Band gaps of crystals of space group Pc

Using GPAW at the HSE06@PBE level, we have calculated the band gaps of 7 crystals of space group Pc, and the table below sets them side by side. All crystal structures had first been relaxed with PBE, and the calculations were then carried out on those structures. Unlike the other columns, the mean atomic mass is not calculated but simply read off from the formula.

| crystal | mean atomic mass (u) | band gap (eV) |
|---|---|---|
| NaLiAl2O4 | 18.49 | 5.74 |
| TaAlO4 | 45.32 | 5.21 |
| Mg2SiGeN4 | 25.67 | 4.65 |
| CsRbCl8 | 50.20 | 3.85 |
| Ga3InO6 | 42.00 | 3.13 |
| CsRbI8 | 123.36 | 2.61 |
| ZrHfSe4 | 97.60 | 1.61 |

The table suggests that the mean atomic mass generally runs against the band gap: crystals whose band gap is larger mostly have a mean atomic mass that is lower. Looking closely, TaAlO4 and Mg2SiGeN4 do not fit the pattern. The band gap is 5.21 eV for TaAlO4 and 4.65 eV for Mg2SiGeN4, while the mean atomic mass is 45.32 u for TaAlO4 and 25.67 u for Mg2SiGeN4, so the mean atomic mass of TaAlO4 is higher. Of the crystals in the table, NaLiAl2O4 has the largest band gap, 5.74 eV, and ZrHfSe4 the smallest, 1.61 eV. Splitting the table into the 3 crystals that contain oxygen and those that do not, we find mean values of the band gap of 4.69 eV and 3.18 eV respectively.